## Distance to the site's neighbours and change in volume per atom for a set of point defects in crystals that contain molybdenum

For 14 point defects in crystals that contain molybdenum, the distance to the site's neighbours and change in volume per atom were calculated with PBE+D3(BJ), using GPAW 26.7.0, and are given in the following table.

| crystal | crystal structure | defect | mean distance to neighbours (Å) | change in volume (%) |
|---|---|---|---|---|
| WMo3SeS7 | P3m1 | 11.1% Re | 2.384 | −0.36 |
| Mo2Se3S | P-6m2 | Sb-doped, cell of 36 atoms | 2.657 | 2.34 |
| ZrMoTeS3 | P3m1 | 16.7% I | 2.824 | 5.65 |
| MoS2 | P6_3/mmc | Bi-doped, cell of 24 atoms | 2.865 | 3.59 |
| ReMo3S8 | Pmm2 | 12.5% Cl | 2.534 | 0.84 |
| WMoTe2S2 | P3m1 | 25% Cl | 2.575 | 1.12 |
| MoSe2 | P6_3/mmc | W-doped, −3% biaxial strain in the (0001) plane, cell of 24 atoms | 2.514 | 0.06 |
| V2Mo2Se3S5 | P3m1 | 11.1% As | 2.545 | −0.98 |
| NbMoSe4 | P-6m2 | Ta-doped, cell of 24 atoms | 2.571 | 0.54 |
| Mo3SeS5 | Cm | 10% Cl | 2.504 | 0.17 |
| Mo4Se7S | P3m1 | 25% Nb | 2.569 | 1.60 |
| TaMo3Se2S6 | Pm | 16.7% As | 2.590 | 0.35 |
| MoSeS | P3m1 | 8.33% Sb | 2.646 | 2.23 |
| NbMoSe3S | P3m1 | 25% Ta | 2.522 | 0.10 |

A larger distance to the site's neighbours goes, as a rule, with a larger change in volume per atom. An exception is V2Mo2Se3S5 with 11.1% As compared with Mo3SeS5 with 10% Cl. Although V2Mo2Se3S5 with 11.1% As has the larger distance to the site's neighbours, 2.545 Å against 2.504 Å, its change in volume per atom of −0.98 % is smaller than the 0.17 % of Mo3SeS5 with 10% Cl. The distance to the site's neighbours ranges from 2.384 Å for WMo3SeS7 with 11.1% Re to 2.865 Å for Bi-doped MoS2.